We calculated the bulk modulus and volume per atom of 12 crystals of space group Cm with PET-OMAD-S, using UPET 0.3.1, and the results are collected in the following table.

| crystal | bulk modulus (GPa) | volume per atom (Å³) |
|---|---|---|
| AlGa5N6 | 185.01 | 11.23 |
| W2GeSn3 | 148.40 | 18.13 |
| Sc4InB2N7 | 134.32 | 11.36 |
| Zr3HfSi8 | 127.82 | 16.20 |
| Al7InSb2As2P4 | 66.02 | 23.64 |
| ZnCd2Hg2S5 | 61.97 | 23.71 |
| Zn2Be2Te3S | 58.73 | 22.63 |
| Ga3In3Sb5N | 51.45 | 27.60 |
| GaIn4Sb3P2 | 50.06 | 29.33 |
| Mg6Sb3As | 44.10 | 24.53 |
| GaInSb2 | 43.62 | 31.47 |
| Sc2Sb2Te5Se | 24.27 | 29.62 |

The highest bulk modulus in the table is that of AlGa5N6, at 185.01 GPa, whereas Sc2Sb2Te5Se, at 24.27 GPa, has the lowest. Crystals with a larger volume per atom tend to have a lower bulk modulus. An exception is W2GeSn3: its volume per atom (18.13 Å³) is larger than that of Sc4InB2N7 (11.36 Å³), yet its bulk modulus (148.40 GPa) is higher than that of Sc4InB2N7 (134.32 GPa).